Each of the 10 point defects in crystals that contain tin in this table has its defect formation energy and outward shift of the neighbours from a PBE calculation run in the unnamed code.

```
crystal     crystal structure                                                                 defect  defect formation energy (eV)  mean outward shift of neighbours (Å)
Si3SnO8                  Immm                             Si vacancy (4-fold site), cell of 35 atoms                          12.0                                  0.16
SnSiO4                   Cmmm                              O vacancy (3-fold site), cell of 23 atoms                           3.5                                  0.14
Mo6SnS8                   R-3                              S vacancy (3-fold site), cell of 29 atoms                           2.7                                  0.03
ZrSnC2                   P3m1                              C vacancy (site 4 of 8), cell of 47 atoms                           1.8                                  0.00
MgRuSn4                I4/mcm                                           Ru vacancy, cell of 23 atoms                           2.0                                 -0.02
CuAgAu3Sn3                 Pm                             Au vacancy (site 2 of 3), cell of 31 atoms                           0.5                                 -0.16
SiGe4Sn3                   Cm                             Sn vacancy (site 3 of 3), cell of 31 atoms                           1.4                                 -0.32
Si3Sn                   P-4m2  Sn vacancy, +1.6% biaxial strain in the (001) plane, cell of 31 atoms                           3.5                                 -0.40
Si2GeSn                   R3m                                           Sn vacancy, cell of 51 atoms                           1.3                                 -0.54
Si4Ge5Sn                I-4m2                             Ge vacancy (site 1 of 3), cell of 29 atoms                           1.1                                 -0.65
```

Across the table, outward shifts of the neighbours run from -0.65 Å for the Ge vacancy in Si4Ge5Sn to 0.16 Å for the Si vacancy in Si3SnO8. In most rows, outward shift of the neighbours and defect formation energy move together: a larger outward shift of the neighbours usually comes with a higher defect formation energy. One pair that goes against it is the C vacancy in ZrSnC2 and the Sn vacancy in Si3Sn. Although the C vacancy in ZrSnC2 has the larger outward shift of the neighbours, 0.00 Å compared with -0.40 Å, its defect formation energy of 1.8 eV is lower than the 3.5 eV of the Sn vacancy in Si3Sn. Among the 3 crystals that contain germanium, the mean outward shift of the neighbours is -0.50 Å, compared with -0.04 Å among the others. The energies given are those of neutral defects, where atoms are exchanged with the pure elements.